**Density and volume per atom of crystals that contain titanium**

For 7 crystals that contain titanium, the density and volume per atom were obtained from PBE calculations carried out in VASP 6.6.1, and the results are compiled below.

```
crystal,structure,density (g/cm³),volume per atom (Å³)
BaSrTi2S6,P-6m2,3.747,22.74
Ti8Si5Ge3,Pm,4.942,15.57
TiTaSi2,Pmmm,7.741,15.28
TiNiWMo,F-43m,10.864,14.76
Ti5TaC4,P3m1,6.198,12.55
TiNbN2,P4/mmm,6.841,10.24
TiV2H4,I4_1/a,4.826,7.56
```

The largest volume per atom is found for BaSrTi2S6 (22.74 Å³), the smallest for TiV2H4 (7.56 Å³). For the crystals considered here, density and volume per atom vary largely independently of each other. Densities are calculated from the mean atomic mass and the volume per atom as their quotient. When u and Å³ are used, a factor of 1.6605 gives the value in g/cm³.